# Table of density of states near the Fermi level, defect formation energy, outward shift of the neighbours and maximum shift of a host atom: titanium vacancies in crystals that contain silicon

The table below lists the density of states near the Fermi level, defect formation energy, outward shift of the neighbours and maximum shift of a host atom of 16 titanium vacancies in crystals that contain silicon, all calculated with PBEsol in VASP.

```
crystal,crystal structure,defect,DOS within 0.4 eV of the Fermi level (states/eV per atom),defect formation energy (eV),mean outward shift of neighbours (Å),max. shift of a host atom (Å)
Ti5Si3,P6_3/mcm,"Ti vacancy (15-fold site), cell of 31 atoms",0.7,2.501,0.00,0.055
Ti3MoSi8,C222,"Ti vacancy (site 2 of 2), cell of 35 atoms",0.4,3.918,-0.05,0.160
ZrTiSi2,P2_1/m,"Ti vacancy, cell of 31 atoms",0.4,3.546,-0.06,0.115
Ti3MoSi4,Pm,"Ti vacancy (site 1 of 3), cell of 31 atoms",0.5,2.671,-0.14,0.235
ZrTi3Si3Ge,Pm,"Ti vacancy (site 1 of 3), cell of 31 atoms",0.5,3.332,-0.07,0.136
HfTi3Be4Si4,P2/m,"Ti vacancy (site 3 of 3), cell of 23 atoms",0.4,3.664,-0.05,0.132
ZrHfTi2Si8,C222,"Ti vacancy, cell of 35 atoms",0.4,4.382,0.00,0.081
HfTiSi3Ge,Cm,"Ti vacancy (site 2 of 2), cell of 23 atoms",0.3,2.940,-0.08,0.113
HfTi3Si4,Pm,"Ti vacancy (site 3 of 3), cell of 31 atoms",0.4,3.473,-0.08,0.121
HfTiSi4,Amm2,"Ti vacancy, cell of 29 atoms",0.2,2.843,-0.09,0.158
TiNiSi2,Pmmn,"Ti vacancy, cell of 31 atoms",0.5,1.792,-0.10,0.331
TiIrSi2,Pmc2_1,"Ti vacancy, cell of 31 atoms",0.5,1.448,-0.11,0.214
HfTiSi2,Pmn2_1,"Ti vacancy, cell of 31 atoms",0.4,3.365,-0.08,0.128
Ti2Ag2SiGe,Pmn2_1,"Ti vacancy (7-fold site), cell of 23 atoms",0.7,1.924,-0.04,0.143
Hf3Ti4TaSi8,Pm,"Ti vacancy (site 3 of 4), cell of 31 atoms",0.4,3.385,-0.04,0.103
TiWSi4,F222,"Ti vacancy, cell of 35 atoms",0.3,3.174,-0.05,0.151
```

A larger outward shift of the neighbours usually goes with a smaller maximum shift of a host atom in this table. The Ti vacancy in Ti2Ag2SiGe and the Ti vacancy in HfTiSi3Ge run counter to this tendency. The Ti vacancy in Ti2Ag2SiGe has the larger outward shift of the neighbours of the two, −0.04 Å against −0.08 Å, but a larger maximum shift of a host atom, 0.143 Å against 0.113 Å.

The energies listed are those of neutral defects, taking the pure elements as the source and sink of the exchanged atoms.